# Computed values for films that contain strontium: surface energy, minimum direct gap, ionisation energy and electron affinity

The table below lists the calculated surface energy, minimum direct gap, ionisation energy and electron affinity of 12 films that contain strontium, obtained with PBEsol in Quantum ESPRESSO 7.5.

```
crystal          crystal structure    film  surface energy (J/m²)  minimum direct gap (eV)  ionisation energy (eV)  electron affinity (eV)
SrCdSbF(100)                P4/nmm   6.6 Å                    0.6                    0.180                     3.1                   2.998
BaSrNF(11-20)                  R3m   3.8 Å                    0.5                    0.571                     2.0                   1.454
BaSr2O3(10-10)               P-3m1   9.6 Å                    1.3                    1.010                     2.7                   2.095
SrAlGeH(11-20)                P3m1   4.2 Å                    1.0                    1.039                     3.7                   3.278
SrZnO2(001)                   Pnma  11.3 Å                    1.0                    1.881                     5.4                   3.531
Sr2TiO4(001)                I4/mmm  12.5 Å                    0.7                    2.129                     4.1                   2.075
BaSr4O5(010)                  Immm   5.2 Å                    0.5                    2.166                     3.4                   1.224
SrAs2O6(11-20)               P-31m   9.8 Å                    0.9                    2.697                     7.3                   4.620
SrCa4S5(11-20)                R-3m   4.0 Å                    0.8                    2.873                     4.9                   2.014
BaSrZrTiO6(100)                I-4  11.4 Å                    1.1                    2.903                     6.1                   3.193
SrLaGaO4(100)                 I4mm   3.8 Å                    0.9                    2.986                     4.6                   1.804
SrGeF6(110)                  Fm-3m   5.9 Å                    0.5                    5.508                     8.6                   3.044
```

The ionisation energy and the minimum direct gap tend to rise together, with a higher ionisation energy generally accompanied by a larger minimum direct gap. Still, there are departures from the trend, such as SrAs2O6(11-20) and SrLaGaO4(100). Here SrAs2O6(11-20) has the higher ionisation energy, at 7.3 eV against 4.6 eV, while its minimum direct gap is smaller, at 2.697 eV against 2.986 eV. At one end of the range sits SrGeF6(110), with an ionisation energy of 8.6 eV. At the other end is BaSrNF(11-20), with 2.0 eV.